Below, 12 crystals of the Cu3Au type with their volume per atom, density and formation energy, each value calculated at the r2SCAN level in VASP.

| crystal | volume per atom (Å³) | density (g/cm³) | formation energy (eV/atom) |
|---|---|---|---|
| Au3Rh | 16.582 | 17.4 | 0.16 |
| Rh3Ru | 13.708 | 12.4 | 0.04 |
| AgMo3 | 15.755 | 10.4 | 0.45 |
| CuAg3 | 15.941 | 10.1 | 0.08 |
| NiMo3 | 14.327 | 10.0 | 0.15 |
| Cu3Ag | 12.971 | 9.6 | 0.09 |
| Ti3Au | 16.695 | 8.5 | -0.27 |
| Nb3Ga | 17.139 | 8.4 | -0.18 |
| SrIn3 | 28.194 | 6.4 | -0.38 |
| ThY3 | 32.767 | 6.3 | 0.05 |
| La3Mg | 33.883 | 5.4 | -0.04 |
| Mg3Zn | 19.701 | 2.9 | -0.01 |

Of all entries, La3Mg has the largest volume per atom, at 33.883 Å³. Cu3Ag has the smallest, at 12.971 Å³. As volume per atom goes up, density mostly goes down: entries with a larger volume per atom usually show a lower density. Compare Au3Rh with Cu3Ag: volume per atom 16.582 Å³ against 12.971 Å³, so Au3Rh has the larger volume per atom. Its density, 17.4 g/cm³, is still higher than the 9.6 g/cm³ of Cu3Ag. Although the atoms of Au3Rh take up more room than those of Cu3Ag, they are heavier on average (173 u against 75 u). Since density is mean atomic mass divided by volume per atom, the heavier atoms give Au3Rh the higher density.